The table below lists the lattice parameter a, formation energy and density of 9 crystals of the NiAs type, calculated with PET-OMat-S in UPET 0.3.1.

```
crystal	a (Å)	formation energy (eV/atom)	density (g/cm³)
AuSi	3.8736	0.149	10.1
RhGe	3.6619	-0.475	9.0
MgAu	4.2790	-0.474	8.6
HfSi	3.7241	-0.433	8.5
AgTe	4.4760	-0.020	7.7
TiSn	3.8562	-0.132	6.2
SnP	3.8814	0.076	5.6
VP	3.1251	-0.836	5.1
TiS	3.2277	-1.454	4.5
```

Crystals with a higher formation energy mostly have a larger lattice parameter a as well. Compared with MgAu, AuSi has the higher formation energy (0.149 eV/atom against -0.474 eV/atom), but its lattice parameter a, 3.8736 Å, is smaller than the 4.2790 Å of MgAu. Among these crystals, the largest lattice parameter a belongs to AgTe, at 4.4760 Å, and the smallest to VP, at 3.1251 Å.